Calculated values of distance to the site's neighbours and change in volume per atom: carbon-doped crystals

This entry collects distance to the site's neighbours and change in volume per atom for 10 carbon-doped crystals. The values come from PBEsol calculations carried out in VASP.

```
crystal   crystal structure                     defect  mean distance to neighbours (Å)  change in volume (%)
LiH2N                   I-4  C-doped, cell of 32 atoms                            1.119                   2.1
YScInN3                Imm2  C-doped, cell of 30 atoms                            2.348                   0.8
ScAlN2                 C2/m  C-doped, cell of 32 atoms                            2.148                   0.7
Sc3Al2N5               R-3m  C-doped, cell of 40 atoms                            2.158                   0.7
TaNb3N4               P-6m2  C-doped, cell of 32 atoms                            2.214                   0.3
RhB               NiAs type  C-doped, cell of 32 atoms                            2.148                  -0.1
Au2P3                  C2/m  C-doped, cell of 30 atoms                            1.800                  -2.5
Si                      R-3  C-doped, cell of 32 atoms                            1.977                  -3.8
Si4GeSn3              P-43m  C-doped, cell of 32 atoms                            2.000                  -4.0
Li4PH                I4_1/a  C-doped, cell of 24 atoms                            2.221                  -8.5
```

The change in volume per atom and the distance to the site's neighbours do not appear to be related in any consistent way here. In terms of distance to the site's neighbours, C-doped YScInN3 comes top with 2.348 Å and C-doped LiH2N bottom with 1.119 Å.